I calculated the band gap and ionisation energy of 7 films that contain tin with vdW-DF-cx, using SIESTA, and the table lists the results. Before these calculations I relaxed the crystal structures with a different method, PBEsol.

| crystal | crystal structure | film | band gap (eV) | ionisation energy (eV) |
|---|---|---|---|---|
| RbSn3(0001) | P6_3/mmc | 5.4 Å | 0.6 | 3.24 |
| SnPbSeS(11-20) | R3m | 4.2 Å | 1.3 | 4.63 |
| SnPb4Se5(100) | I4/mmm | 4.3 Å | 1.4 | 4.66 |
| SnC(11-20) | wurtzite | 3.5 Å, H-capped | 3.9 | 5.49 |
| Cs2SnBr6(111) | Fm-3m | 12.5 Å | 1.5 | 6.03 |
| CdSnO3(0001) | R-3 | 15.0 Å | 1.5 | 6.34 |
| Cs2SnCl6(110) | Fm-3m | 3.7 Å | 3.1 | 6.87 |

I find the largest band gap for SnC(11-20) and the smallest for RbSn3(0001), at 3.9 eV and 0.6 eV respectively. Where one crystal has a larger band gap than another, its ionisation energy is usually higher too. SnC(11-20) has a larger band gap than CdSnO3(0001) (3.9 eV against 1.5 eV), yet its ionisation energy is lower: 5.49 eV against 6.34 eV.